The table covers 7 crystals of the CsCl type. Each row gives the density and Young's modulus as calculated with r2SCAN in GPAW.

```
crystal  density (g/cm³)  Young's modulus (GPa)
ScCo               5.772                  175.5
AlPd               7.751                  155.9
GaPd              10.037                   84.1
BeNi               6.435                  265.2
InPd              10.522                   93.7
KNa                0.940                    5.6
YCd                6.432                   82.5
```

Sorting by density does not put the Young's modulus in any recognizable order. The Young's modulus has no monotonic trend down the group in AlPd 155.9 GPa, GaPd 84.1 GPa, InPd 93.7 GPa. Compare BeNi and YCd: almost equal in density (6.435 g/cm³ vs. 6.432 g/cm³), yet the Young's modulus differs clearly (265.2 GPa vs. 82.5 GPa). KNa sits at the low end with a Young's modulus of 5.6 GPa, and BeNi at the high end with 265.2 GPa.